# Calculated effective hole mass and band gap of crystals that contain bismuth

Listed below are effective hole mass and band gap for 6 crystals that contain bismuth. None of the values is measured, since all come from TPSS calculations in VASP 6.6.1. The atomic positions and cell shapes had been optimised with PBE in advance.

```
crystal	hole mass (mₑ)	band gap (eV)
TaBiO4 (Cmmm)	0.413	1.915
Ag6BiSbSe6 (R3)	0.481	0.738
La2InBiO6 (P-6m2)	1.122	1.393
NbBiO4 (Cmmm)	0.365	1.435
LaFe2BiO6 (R3)	2.105	0.497
BiSbO4 (Cmmm)	0.695	0.903
```

The data show a tendency for the band gap and the effective hole mass to move in opposite directions. A crystal with a larger band gap mostly has a smaller effective hole mass. One exception concerns La2InBiO6 and Ag6BiSbSe6. Of the two, La2InBiO6 has the larger band gap, at 1.393 eV compared with 0.738 eV. Its effective hole mass of 1.122 mₑ is nevertheless larger than the 0.481 mₑ found for Ag6BiSbSe6.